Calculation results for single layers that contain selenium, band gap, effective electron mass and effective hole mass

This table holds calculated band gap, effective electron mass and effective hole mass for 8 single layers that contain selenium. The method was r2SCAN, run in VASP 6.6.1. Before these calculations, the structures had been relaxed with PBE+D3(BJ).

```
crystal,band gap (eV),electron mass (mₑ),hole mass (mₑ)
ZrSe2,0.7,0.37,0.193
Zr2Hf2Se3S5,0.9,0.40,0.221
Bi2Sb4Te6Se3,1.0,0.12,0.473
SnSe2,1.0,0.33,0.382
SnSeS,1.2,0.35,0.376
MgIn2Se4,1.3,0.19,1.151
MoSe2,1.7,0.56,0.633
Mo2SeS3,1.8,0.52,0.593
```

Where the band gap is larger, the effective hole mass is mostly larger too. Check Mo2SeS3 and MgIn2Se4 for yourself. Mo2SeS3 has the larger band gap (1.8 eV, against 1.3 eV for MgIn2Se4), yet its effective hole mass (0.593 mₑ) is smaller than that of MgIn2Se4 (1.151 mₑ). For Mo2SeS3, the band gap is 1.8 eV. No other crystal here reaches that. At the other end stands ZrSe2, with 0.7 eV.